### Density and band gap of crystals that contain sulfur

For 15 crystals that contain sulfur, we calculated the density and band gap. The calculations used PBEsol+D3(BJ) and were carried out in GPAW 26.7.0.

```
crystal            density (g/cm³)  band gap (eV)
HgPbS2 (R-3m)                 8.87           0.00
Hg2SeS (P-4m2)                8.03           0.00
CdHgS2 (P-4m2)                6.42           0.27
Se3S (Im-3m)                  5.67           0.00
Cd2SeS (P-4m2)                5.47           0.74
ZnCdSeS (Pmm2)                5.28           0.98
Zn2SeS (P-4m2)                4.99           1.67
Cu2SnS3 (Cc)                  4.98           0.00
BaS (rock salt)               4.55           1.91
SeS3 (Im-3m)                  4.22           0.00
MgCdSeS (Pmm2)                4.20           1.67
Mg2SeS (P-4m2)                2.81           2.82
BS (P-3m1)                    2.73           1.65
MgS2 (P6_3/mmc)               2.49           0.87
BeS (zinc blende)             2.45           2.86
```

In Zn2SeS 1.67 eV, Cd2SeS 0.74 eV, Hg2SeS 0.00 eV, a single element moves down its group. The band gap drops steadily along the way. The density and the band gap mostly pull in opposite directions. A higher density usually comes with a smaller band gap. BaS and MgS2 go against this tendency. BaS has the higher density, 4.55 g/cm³ against 2.49 g/cm³. Yet its band gap is larger, 1.91 eV against 0.87 eV. The mean band gap comes to 0.09 eV for the 3 crystals that contain mercury. It comes to 1.26 eV for all the others.

Band gaps from PBEsol+D3(BJ) typically fall short of measured values.